Table of minimum optical phonon frequency and elastic constant C44 for crystals of two elements

We calculated the minimum optical phonon frequency and elastic constant C44 of 15 crystals of two elements with MEAM. The calculations were run in LAMMPS, and the results are collected in the table below.

```
crystal   structure  min. optical phonon at Γ (cm⁻¹)  C44 (GPa)
Pd4Mo          I4/m                           122.66         87
CuAg           R-3m                           129.35         69
MgAl7          R-3m                            58.59         29
Cu3Pt2         R-3m                            55.33         48
Ti5Co11        P4mm                            82.23        103
CrCo3          R-3m                            63.59         55
NiCu4          R-3m                            68.52         49
SiC        wurtzite                           256.80        104
MnCo3         P-6m2                            96.11         58
MnCo3        P4/mmm                           190.00        111
CoCu3    Cu3Au type                           155.00         87
Ni3Pd    Cu3Au type                           170.23        108
CoNi3    Cu3Au type                           223.26        132
Ni6Pd           R-3                           171.15         69
Co2Ni     CdI2 type                           138.79         79
```

The minimum optical phonon frequency and the elastic constant C44 tend to go together here. Where the minimum optical phonon frequency is higher, the elastic constant C44 is mostly higher as well. Compare Ni6Pd with Ti5Co11: the minimum optical phonon frequency of Ni6Pd is higher (171.15 cm⁻¹ against 82.23 cm⁻¹), while its elastic constant C44 is lower (69 GPa against 103 GPa). This runs against the tendency.